Band gaps of crystals that contain titanium

This report covers 6 crystals that contain titanium. Their band gaps were obtained from LAK calculations carried out with VASP. We did not relax the structures with the same method. They had been relaxed with PBEsol before these calculations. Unlike the other columns, the mean atomic mass needs no calculation. It follows from the formula.

| crystal | band gap (eV) | mean atomic mass (u) |
|---|---|---|
| TiRh3 (Cu3Au type) | 0.0 | 89.1 |
| Ti4Co7Ge6 (Im-3m) | 0.0 | 61.2 |
| Sr2HfTiO6 (P4mm) | 3.3 | 49.8 |
| ZrTi3O8 (C222) | 2.8 | 30.2 |
| TiO2 (I4_1/amd) | 2.7 | 26.6 |
| MgTiO3 (C2/c) | 4.0 | 24.0 |

The mean atomic mass and the band gap broadly run against each other here. Where the mean atomic mass is higher, the band gap is mostly smaller. The tendency does not hold for Sr2HfTiO6 and TiO2. The mean atomic mass of Sr2HfTiO6 is higher, 49.8 u compared with 26.6 u, but its band gap, 3.3 eV, is larger than that of TiO2, 2.7 eV.